### The electron affinity and ionisation energy of films with (110) faces

The table brings together 7 films with (110) faces and their electron affinity and ionisation energy, every figure the result of a calculation with r2SCAN, run in VASP. Before any of these values were calculated, the structures were relaxed using PBEsol.

```
crystal	crystal structure	film	electron affinity (eV)	ionisation energy (eV)
MgGeAs2(110)	I-42d	8.4 Å	4.37	5.4
AlAs(110)	–	8 Å, As at the surface	4.24	5.7
Sb2AsS2(110)	C2/m	3.7 Å	4.89	5.0
ScAlN2(110)	P4/mmm	4.3 Å	2.14	3.6
NbP(110)	I4_1md	12.9 Å	3.84	3.9
Pb2TeS(110)	P4/mmm	12.6 Å	3.78	4.5
ZrGeTe4(110)	Cmc2_1	7.7 Å	4.18	4.9
```

Of all the crystals here, AlAs(110) has the highest ionisation energy, at 5.7 eV, and ScAlN2(110) the lowest ionisation energy, at 3.6 eV. Where the electron affinity is larger, the ionisation energy is usually higher as well. One pair that breaks the pattern is Sb2AsS2(110) and AlAs(110). Although Sb2AsS2(110) has a larger electron affinity (4.89 eV, compared with 4.24 eV for AlAs(110)), its ionisation energy is lower (5.0 eV, compared with 5.7 eV). Those 3 crystals that contain arsenic come out at 5.4 eV for the mean ionisation energy, and the remaining crystals at 4.2 eV.